# Films that contain palladium and their density of states near the Fermi level, mean nearest-neighbour distance and maximum atomic spin moment

The table lists the density of states near the Fermi level, mean nearest-neighbour distance and maximum atomic spin moment of 9 films that contain palladium. All values were calculated with PBEsol in the unnamed plane-wave code.

| crystal | crystal structure | film | DOS within 0.2 eV of the Fermi level (states/eV per atom) | mean nearest-neighbour distance (Å) | max. spin moment of an atom (μB) |
|---|---|---|---|---|---|
| MnCoNiPd(110) | Pmm2 | 6.3 Å | 0.9 | 2.44 | 3.6 |
| MnFePdSi(110) | F-43m | 4.1 Å | 0.9 | 2.40 | 3.4 |
| FePd(10-10) | R-3m | 4.6 Å | 0.8 | 2.46 | 2.9 |
| Fe3Co5Pd2(110) | – | 10 Å, Pd at the surface | 0.9 | 2.38 | 2.7 |
| Co4Pd2Ir(100) | – | 10 Å, Ir at the surface | 1.1 | 2.44 | 1.9 |
| Ni4PdPt2(11-20) | R3m | 5.3 Å | 1.9 | 2.43 | 1.0 |
| NiPd(110) | P4/mmm | 11.3 Å | 1.6 | 2.55 | 0.9 |
| Ni5Cu2Pd3(110) | – | 9 Å, Cu at the surface | 1.6 | 2.49 | 0.7 |
| Ti3Au2Pd(110) | – | 7 Å, Pd at the surface | 1.2 | 2.61 | 0.5 |

The maximum atomic spin moment is largest for MnCoNiPd(110), 3.6 μB, and smallest for Ti3Au2Pd(110), 0.5 μB. There is a negative tendency. Where the maximum atomic spin moment is larger, the density of states near the Fermi level is mostly lower. Not every pair fits. For Ni4PdPt2(11-20) the maximum atomic spin moment is 1.0 μB and the density of states near the Fermi level is 1.9 states/eV per atom. For Ti3Au2Pd(110) they are 0.5 μB and 1.2 states/eV per atom. The density of states near the Fermi level of Ni4PdPt2(11-20) is higher, although its maximum atomic spin moment is larger.